Calculated values of the band gaps for 10 crystals that contain oxygen are summarized below. The calculations used vdW-DF3-opt2 as implemented in Quantum ESPRESSO 7.5. The crystal structures had been relaxed with r2SCAN before these calculations. The column for the mean atomic mass is derived from the formula rather than from the calculations.

\begin{tabular}{lrr}
\hline
crystal & mean atomic mass (u) & band gap (eV) \\
\hline
ZrHfO (P2/m) & 95 & 0.00 \\
ZrHf2TiO2 (C2/m) & 88 & 0.00 \\
HfTiO (P2/m) & 81 & 0.00 \\
InWO4 (Cmmm) & 60 & 0.00 \\
Ba6NO3F2 (C2/m) & 77 & 0.00 \\
MgZn3O4 (Cmmm) & 36 & 1.31 \\
LaTaO4 (Cmc2\_1) & 64 & 3.39 \\
Ca3MgO4 (Cmmm) & 26 & 3.86 \\
LaTaO4 (C2/c) & 64 & 4.11 \\
YTaO4 (C2/c) & 56 & 4.12 \\
\hline
\end{tabular}

A mean band gap of 3.87 eV is found for the 3 crystals that contain tantalum, compared with 0.74 eV for the rest. The band gap and the mean atomic mass broadly move in opposite directions: a larger band gap usually goes with a lower mean atomic mass. Compared with MgZn3O4, LaTaO4 (C2/c) has a larger band gap (4.11 eV versus 1.31 eV) but a mean atomic mass that is higher (64 u versus 36 u), contrary to the general tendency. The same kind of deviation appears for YTaO4 relative to Ca3MgO4, since YTaO4 combines a larger band gap (4.12 eV, compared with 3.86 eV) with a higher mean atomic mass (56 u, compared with 26 u).